Calculated volume per atom and formation energy of crystals that contain strontium

The table lists the volume per atom and formation energy of 7 crystals that contain strontium, calculated with PBEsol in ABINIT 10.8.3.

| crystal | volume per atom (Å³) | formation energy (eV/atom) |
|---|---|---|
| SrMoSnO6 (P312) | 14.363 | -2.1533 |
| Sr2ZrTiO6 (I4/m) | 12.689 | -3.3154 |
| Sr2TaAlO6 (R-3) | 11.669 | -3.1916 |
| SrSi2 (CdI2 type) | 22.698 | -0.4168 |
| Sr2ScTaO6 (R-3) | 12.892 | -3.3101 |
| SrZrO3 (Imma) | 13.686 | -3.3799 |
| BaSrTiO4 (I4mm) | 14.220 | -3.1093 |

The volume per atom is mostly larger where the formation energy is higher, though not in every case. Sr2TaAlO6 and SrZrO3 run against this tendency: Sr2TaAlO6 has the higher formation energy (-3.1916 eV/atom against -3.3799 eV/atom), yet its volume per atom is smaller (11.669 Å³ against 13.686 Å³). SrSi2 shows the highest formation energy, -0.4168 eV/atom, while SrZrO3 shows the lowest formation energy, -3.3799 eV/atom.